The following values of c/a ratio and volume per atom were calculated for 7 crystals that contain iodine with PBEsol, using the unnamed plane-wave code.

| crystal | structure | c/a | volume per atom (Å³) |
|---|---|---|---|
| VI3 | P6_3/mmc | 0.35 | 40.63 |
| CsGeI3 | R3m | 1.25 | 40.72 |
| PbI2 | CdI2 type | 1.52 | 38.35 |
| CdI2 | CdI2 type | 1.58 | 32.61 |
| CuI | wurtzite | 1.65 | 26.18 |
| CrI3 | BiI3 type | 2.80 | 29.77 |
| HgI2 | 2H-MoS2 type | 3.33 | 32.44 |

Where the volume per atom is larger, the c/a ratio is usually smaller. The tendency does not hold for HgI2 and CuI. The volume per atom of HgI2 is larger, 32.44 Å³ against 26.18 Å³, but its c/a ratio, 3.33, is larger than that of CuI, 1.65. Although CdI2 and HgI2 differ little in volume per atom, with 32.61 Å³ and 32.44 Å³, the c/a ratio is 1.58 for CdI2 and 3.33 for HgI2.